This memo covers 7 crystals of space group P3m1 that contain platinum. Their c-axis Drude plasma energy, lattice parameter a and product of resistivity and mean free path were calculated with the unnamed plane-wave code using r2SCAN, and the results are tabulated below.

| crystal | c-axis Drude plasma energy (eV) | a (Å) | resistivity × mean free path (×10⁻¹⁶ Ω m²) |
|---|---|---|---|
| AlCuPt2 | 3.38 | 2.781 | 12.7 |
| PtTeSe | 2.57 | 3.905 | 38.2 |
| AgPt2Ru | 3.82 | 2.748 | 7.8 |
| Pt2RhIr | 5.22 | 2.738 | 5.1 |
| Al3CuPt | 4.79 | 4.203 | 16.8 |
| Ti2AlPt | 1.73 | 2.913 | 14.3 |
| Cu3AgPt2 | 5.56 | 2.719 | 8.7 |

For product of resistivity and mean free path, the extremes are PtTeSe at 38.2 ×10⁻¹⁶ Ω m² and Pt2RhIr at 5.1 ×10⁻¹⁶ Ω m², the former being the largest and the latter the smallest in the table. Crystals whose lattice parameter a is larger mostly show a larger product of resistivity and mean free path as well. Compare AgPt2Ru with Cu3AgPt2: lattice parameter a 2.748 Å against 2.719 Å, product of resistivity and mean free path 7.8 ×10⁻¹⁶ Ω m² against 8.7 ×10⁻¹⁶ Ω m². Here the larger lattice parameter a comes with a smaller product of resistivity and mean free path, contrary to the tendency.